Maximum atomic spin moments of crystals of space group Cmcm

Calculated values (r2SCAN, VASP 6.6.1) of the maximum atomic spin moments for 15 crystals of space group Cmcm follow. The geometries come from a prior relaxation with PBE+U. The formula alone determines the mean atomic mass given in the table.

| crystal | max. spin moment of an atom (μB) | mean atomic mass (u) |
|---|---|---|
| LiMgVO4 | 0.00 | 21 |
| Al2NiF9 | 2.21 | 24 |
| LiZrMnF7 | 4.64 | 29 |
| CrNi2O5 | 2.18 | 31 |
| RbLiCrO3 | 2.03 | 32 |
| CsCaVF7 | 1.00 | 36 |
| Cr3Ga2InO9 | 2.89 | 37 |
| MnCdCuO4 | 2.55 | 42 |
| MnGaAgO4 | 3.61 | 42 |
| CaLaNiO4 | 1.02 | 43 |
| InFeO3 | 4.00 | 44 |
| RbNiPbF7 | 1.76 | 48 |
| La3Ni2O7 | 1.36 | 54 |
| CrAg4O4 | 1.67 | 61 |
| CrTl2O3 | 2.02 | 85 |

Knowing the mean atomic mass of a crystal in this table says little about its maximum atomic spin moment. The mean maximum atomic spin moment is 3.60 μB among the 3 crystals that contain manganese and 1.84 μB among the rest.